For 6 crystals that contain cadmium we calculated the band gaps with vdW-DF3-opt2, using Quantum ESPRESSO 7.5, and the results are collected in the following table. The calculations start from structures that had already been relaxed with HSE06. Note for the mean atomic mass: it comes from the formula alone, not from the calculations.

```
crystal             mean atomic mass (u)  band gap (eV)
GaCdSbSe (R3m)                        96           0.00
InCdAgSe3 (Cm)                        95           0.00
Cd4SiGe3As4P4 (P1)                    70           0.37
Cd2SiGeAs2P2 (P1)                     67           0.65
Cd4Si3GeAs4P4 (P1)                    64           0.85
CdSiAsP (Cc)                          62           1.18
```

The mean atomic mass and the band gap mostly move in opposite directions here.